Crystals that contain yttrium: formation energy and maximum atomic spin moment

Calculations with PBE in VASP gave the formation energy and maximum atomic spin moment of 14 crystals that contain yttrium, which are listed here. The column of mean atomic mass follows from composition alone.

| crystal | structure | formation energy (eV/atom) | mean atomic mass (u) | max. spin moment of an atom (μB) |
|---|---|---|---|---|
| Y2Mn12P7 | P-6 | −0.711 | 50.19 | 2.55 |
| LaY3Co4Si4 | P4mm | −0.736 | 62.81 | 0.40 |
| YAl8Ni4 | I4/mmm | −0.600 | 41.50 | 0.00 |
| YCo10Mo2 | Immm | −0.034 | 66.93 | 1.63 |
| Y3Co6Sn5 | Immm | −0.354 | 86.70 | 1.37 |
| YVO3 | P6_3/mmc | −2.874 | 37.57 | 1.68 |
| Y2CrB6C4 | Pbam | −0.015 | 26.36 | 0.00 |
| Y6MnCoSn | Immm | −0.251 | 85.11 | 1.25 |
| Y5In4Co2 | Pbam | −0.447 | 92.88 | 0.00 |
| YGaFe6Ge5 | P6mm | −0.280 | 65.91 | 1.82 |
| YZn4Al4Ni4 | I4/mmm | −0.451 | 53.32 | 0.00 |
| YZrCo6 | R3m | −0.186 | 66.72 | 1.30 |
| YNi6Ge2Sn4 | P6/mmm | −0.342 | 81.63 | 0.00 |
| YScTi2O6 | P3m1 | −3.060 | 32.56 | 0.91 |

The mean maximum atomic spin moment is 0.00 μB among the 3 crystals that contain nickel and 1.17 μB among the others. No consistent relation between the formation energy and the maximum atomic spin moment is apparent here.